This table gives calculated values of the gap between filled and empty levels and change in volume per atom for 8 point defects in crystals that contain hafnium. The calculations used PBEsol and were carried out in VASP 6.6.1.

\begin{tabular}{lrrrr}
\hline
crystal & crystal structure & defect & gap between filled and empty levels (eV) & change in volume (\%) \\
\hline
Ba2ZrHfO6 & P4/mmm & Sn-doped, cell of 40 atoms & 3.331 & -0.22 \\
HfO2 & P2\_1/c & Ti-doped, cell of 24 atoms & 2.944 & -1.62 \\
ZrHfO4 & Cmmm & Ti-doped, cell of 24 atoms & 2.763 & -2.42 \\
HfTiPb2O6 & R3m & 25\% Ag & 0.093 & -2.96 \\
HfPdSi & Pnma & 12.5\% Sc & 0.000 & 0.20 \\
ZrHf2SnO8 & Pmmm & Y-doped, cell of 24 atoms & 0.000 & 2.86 \\
HfTi3O8 & P2/m & 12.5\% Cl & 0.000 & 9.06 \\
Hf3Si3N8 & R3 & S-doped, cell of 28 atoms & 0.000 & 6.96 \\
\hline
\end{tabular}

The table shows a tendency for the change in volume per atom to decrease as the gap between filled and empty levels increases, such that crystals with a larger gap between filled and empty levels mostly have a smaller change in volume per atom. One deviation concerns Sn-doped Ba2ZrHfO6 and HfTiPb2O6 with 25% Ag. The gap between filled and empty levels is larger for Sn-doped Ba2ZrHfO6, at 3.331 eV against 0.093 eV, but the change in volume per atom of Sn-doped Ba2ZrHfO6, −0.22 %, is larger than that of HfTiPb2O6 with 25% Ag, −2.96 %. The 3 crystals that contain zirconium have a mean gap between filled and empty levels of 2.031 eV, while the remaining crystals have a mean of 0.607 eV.